For 8 crystals of three elements, the table gives the effective hole mass, band gap and effective electron mass as calculated with r2SCAN in VASP.

```json
[
  {"crystal": "Al4Sb3As", "structure": "R3m", "hole mass (mₑ)": 0.217, "band gap (eV)": 0.82, "electron mass (mₑ)": 0.14},
  {"crystal": "Al2Ga3N5", "structure": "I-4m2", "hole mass (mₑ)": 0.538, "band gap (eV)": 3.06, "electron mass (mₑ)": 0.24},
  {"crystal": "Ba3WS6", "structure": "Fm-3m", "hole mass (mₑ)": 0.823, "band gap (eV)": 0.30, "electron mass (mₑ)": 0.41},
  {"crystal": "B3AsP2", "structure": "I-4m2", "hole mass (mₑ)": 0.251, "band gap (eV)": 1.26, "electron mass (mₑ)": 0.32},
  {"crystal": "TlAgTe", "structure": "P4/nmm", "hole mass (mₑ)": 0.445, "band gap (eV)": 0.73, "electron mass (mₑ)": 0.18},
  {"crystal": "Na3V6N11", "structure": "P4bm", "hole mass (mₑ)": 1.664, "band gap (eV)": 1.03, "electron mass (mₑ)": 1.57},
  {"crystal": "Si3SnC4", "structure": "P-43m", "hole mass (mₑ)": 0.601, "band gap (eV)": 2.05, "electron mass (mₑ)": 0.50},
  {"crystal": "MgTiO3", "structure": "R3m", "hole mass (mₑ)": 1.458, "band gap (eV)": 2.90, "electron mass (mₑ)": 0.47}
]
```

- In most cases, a crystal whose effective hole mass is larger also has a larger effective electron mass.
- Al2Ga3N5 and B3AsP2 run against this tendency. Al2Ga3N5 has the larger effective hole mass, 0.538 mₑ against 0.251 mₑ, but its effective electron mass, 0.24 mₑ, is smaller than the 0.32 mₑ of B3AsP2.
- In the table, Na3V6N11 has the largest effective hole mass, at 1.664 mₑ, and Al4Sb3As has the smallest effective hole mass, at 0.217 mₑ.